Calculations with PBE in VASP 6.6.1 supply the net spin moment per atom and volume per atom of 9 crystals of space group R-3m, and the table collects the results. While the other values are calculated, the mean atomic mass simply follows from the chemical formula of each crystal.

\begin{tabular}{lrrr}
\hline
crystal & net moment per atom (μB) & volume per atom (Å³) & mean atomic mass (u) \\
\hline
Zr2Co3Os & 0.18 & 14.54 & 91.58 \\
V6FeW6 & 0.00 & 14.48 & 112.66 \\
Y4Cr3B6 & 0.00 & 13.88 & 44.34 \\
Ta11V2Co13 & 0.10 & 13.68 & 109.94 \\
LiNi6Ge4 & 0.00 & 12.61 & 59.06 \\
NiAg2O2 & 0.13 & 12.38 & 61.29 \\
CrCo2Cu & 0.14 & 11.09 & 58.35 \\
LaCo12B6 & 0.36 & 10.10 & 47.95 \\
LaNi12C6 & 0.00 & 10.01 & 48.17 \\
\hline
\end{tabular}

For this set of crystals, the volume per atom and the net spin moment per atom vary largely independently of one another. Averaged over the 4 crystals that contain cobalt, the net spin moment per atom comes to 0.20 μB. The remaining crystals give a mean of 0.03 μB.